### Notes on crystals that contain oxygen: minimum direct gaps

The table below covers 8 crystals that contain oxygen. Its columns give the minimum direct gaps. None of these values was measured. They come from SCAN calculations in VASP. The crystal structures were relaxed beforehand with a different method, PBE. The column for mean atomic mass needs no calculation. The formula gives it directly.

```
crystal,minimum direct gap (eV),mean atomic mass (u)
Sr2PtTeO6 (I4/m),0.18,59.39
W2TeO9 (Cmmm),1.56,53.27
MgCdO2 (P4/mmm),2.40,42.18
Hf4SN4O (Cm),3.53,81.80
Al3InO6 (Cm),3.92,29.18
BaSrZr2O6 (P4/mmm),4.05,50.34
LaLu2AlO6 (Amm2),4.08,61.18
La3LuO6 (R-3),4.31,68.77
```

In this table, the mean atomic mass and the minimum direct gap show no clear relation. Of all crystals here, La3LuO6 has the largest minimum direct gap: 4.31 eV. Sr2PtTeO6 has the smallest minimum direct gap: 0.18 eV.